## Table of Grüneisen parameter and Poisson's ratio for crystals that contain iridium

I ran PBEsol calculations in VASP 6.6.1 for 17 crystals that contain iridium. The table gives their Grüneisen parameter and Poisson's ratio.

```
crystal	structure	Grüneisen parameter at 300 K	Poisson's ratio
IrF3	R-3c	0.8	0.3028
IrSbS	P2_13	1.4	0.2543
IrSbSe	P2_13	1.5	0.2564
IrSbTe	P2_13	1.5	0.2480
Nb3Ir	Pm-3n	1.6	0.3031
TiIrSb	half-Heusler	1.7	0.3267
NiIrSi4	P4/mmm	1.7	0.3688
Sc3Ag2Ir	P-3m1	1.9	0.3534
ScAlIr2	P4/mmm	2.0	0.2976
CuIr	WC type	2.3	0.3395
TaNbIr6	Fm-3m	2.3	0.2334
TiAlAgIr	F-43m	2.3	0.3918
NbVIr6	Fm-3m	2.4	0.2302
Ir3Ru	Cu3Au type	2.4	0.2288
Ir2P	antifluorite	2.4	0.3475
Pt3Ir	Cu3Au type	2.6	0.3439
SrIr2	cubic Laves	2.9	0.3434
```

I see no clear relation between Poisson's ratio and Grüneisen parameter in this table. Moving one element down its group, we get IrSbS 0.2543, IrSbSe 0.2564, IrSbTe 0.2480. The Poisson's ratio neither rises nor falls throughout.